Calculated mean nearest-neighbour distances of crystals that contain oxygen

We calculated the mean nearest-neighbour distances of 9 crystals that contain oxygen. The method was PBEsol, and the program was VASP 6.6.1. The results are in the table. The mean atomic mass in the table followed directly from each formula.

\begin{tabular}{lrrr}
\hline
crystal & structure & mean nearest-neighbour distance (Å) & mean atomic mass (u) \\
\hline
ZrCuTeO6 & P4\_2nm & 1.9692 & 42.0 \\
ReWMo2O12 & I4mm & 1.8214 & 47.1 \\
CoPdSO & R3m & 2.0160 & 53.4 \\
Li4ZrTiSi2O10 & P4mm & 1.7718 & 21.3 \\
BaCaScNbO6 & R3 & 2.1036 & 41.1 \\
TiNb3O8 & P2/m & 1.9928 & 37.9 \\
LaY2NbO7 & Cmcm & 2.0887 & 47.4 \\
VTlO3 & Pbcm & 1.9088 & 60.7 \\
YZr4O10 & I4/m & 2.1945 & 40.9 \\
\hline
\end{tabular}

The largest mean nearest-neighbour distance belonged to YZr4O10. It came to 2.1945 Å. The smallest belonged to Li4ZrTiSi2O10, at 1.7718 Å. Mean atomic mass and mean nearest-neighbour distance showed no clear relation in this table.